### Density, density of states near the Fermi level and mean nearest-neighbour distance across crystals that contain nitrogen

Calculated density, density of states near the Fermi level and mean nearest-neighbour distance for 20 crystals that contain nitrogen follow. Method: revPBE, program: SIESTA 5.4.2. Mean atomic mass is not a calculated result. It follows from the formula.

```
crystal           density (g/cm³)  DOS within 0.2 eV of the Fermi level (states/eV per atom)  mean atomic mass (u)  mean nearest-neighbour distance (Å)
Ta2NbN3 (P-62m)            11.790                                                       0.13                  82.8                                 2.11
TiTaN2 (P4/mmm)            10.260                                                       0.44                  64.2                                 2.18
Ti2N (rutile)               4.803                                                       0.51                  36.6                                 2.09
Ta2WN3 (P-62m)             14.110                                                       0.50                  98.0                                 2.07
NbVN2 (P-6m2)               7.201                                                       0.32                  43.0                                 2.13
Ti3NbN4 (P4/mmm)            6.014                                                       0.44                  36.6                                 2.13
Zr4HfN5 (I4/m)              8.315                                                       0.35                  61.3                                 2.28
Sr2HfMoN4 (C2/m)            7.588                                                       0.50                  63.2                                 2.30
RuMoN2 (P-3m1)              9.211                                                       0.90                  56.3                                 2.17
Mg4N (Pm-3m)                2.068                                                       0.38                  22.2                                 2.42
NbCr3N4 (P4/mmm)            6.491                                                       0.40                  38.1                                 2.09
HfTiN2 (P4/mmm)             9.623                                                       0.43                  63.6                                 2.22
Ti4MoN5 (P-6m2)             5.916                                                       0.79                  35.7                                 2.15
TaNb3N4 (Imm2)              9.664                                                       0.09                  64.5                                 2.24
ZrTaNb2N4 (R3m)             9.477                                                       0.43                  64.3                                 2.22
TiNbCN (R3m)                6.485                                                       0.36                  41.7                                 2.18
Hf2N (rutile)              12.984                                                       0.42                 123.7                                 2.25
ZrHfNbN3 (Imm2)             9.502                                                       0.33                  67.4                                 2.25
Cr4MoN5 (P-6m2)             7.188                                                       0.74                  37.4                                 2.06
AlBPN (Cm)                  2.797                                                       0.13                  20.7                                 1.82
```

The highest density in the table belongs to Ta2WN3 (14.110 g/cm³), the lowest to Mg4N (2.068 g/cm³). As a rule, the density is higher in crystals whose mean atomic mass is higher. ZrHfNbN3 and TiTaN2 go against this tendency. ZrHfNbN3 has the higher mean atomic mass (67.4 u against 64.2 u), yet its density is lower: 9.502 g/cm³ against 10.260 g/cm³. Despite heavier atoms, ZrHfNbN3 is less dense than TiTaN2. Its atoms take up more room, 11.79 Å³ per atom against 10.39 Å³. With density equal to mean atomic mass over volume per atom, that explains the difference. For the 5 crystals that contain tantalum, the mean density comes to 11.060 g/cm³. The other crystals give 7.079 g/cm³.